Here you will find 10 point defects in crystals that contain aluminium, each with its change in volume per atom, maximum gap near the Fermi level and distance to the site's neighbours. None of these values are measured. They come from LDA calculations run in VASP.

| crystal | crystal structure | defect | change in volume (%) | max. gap near the Fermi level (eV) | mean distance to neighbours (Å) |
|---|---|---|---|---|---|
| AlSb | I-4m2 | 6.25% Sn, −1.5% biaxial strain in the (001) plane | 1.1 | 0.619 | 2.82 |
| Al2Ga2SbP3 | R3m | Te-doped, cell of 32 atoms | 0.0 | 0.307 | 2.65 |
| Al2GaInO6 | P-3m1 | 16.7% Cl | 17.1 | 0.745 | 2.64 |
| Al2BiSb | R3m | Sn-doped, cell of 28 atoms | 0.1 | 0.409 | 2.62 |
| AlAs | wurtzite | 5.56% Zn | −0.3 | 1.599 | 2.42 |
| Al3Ga3As5P | P3m1 | Si-doped, cell of 48 atoms | −0.1 | 0.816 | 2.37 |
| LiAlO2 | R-3m | Zn-doped, cell of 64 atoms | 2.9 | 5.263 | 2.19 |
| Al2InN3 | Cmc2_1 | Mg-doped, cell of 24 atoms | 1.8 | 2.094 | 2.04 |
| Al5Ga3N8 | Cm | 6.25% C | 1.0 | 2.872 | 1.94 |
| YAlGaN3 | Cm | Si-doped, cell of 36 atoms | −1.4 | 1.985 | 1.76 |

- Zn-doped LiAlO2 has the largest maximum gap near the Fermi level in the table, at 5.263 eV. The smallest maximum gap near the Fermi level belongs to Te-doped Al2Ga2SbP3, at 0.307 eV.
- The maximum gap near the Fermi level and the distance to the site's neighbours mostly move in opposite directions: a larger maximum gap near the Fermi level usually comes with a smaller distance to the site's neighbours.
- Compare Zn-doped LiAlO2 with Si-doped YAlGaN3. Although Zn-doped LiAlO2 has the larger maximum gap near the Fermi level (5.263 eV, against 1.985 eV), its distance to the site's neighbours of 2.19 Å is larger than the 1.76 Å of Si-doped YAlGaN3.
- On average, the maximum gap near the Fermi level is 0.445 eV for the 3 crystals that contain antimony, and 2.196 eV for the rest.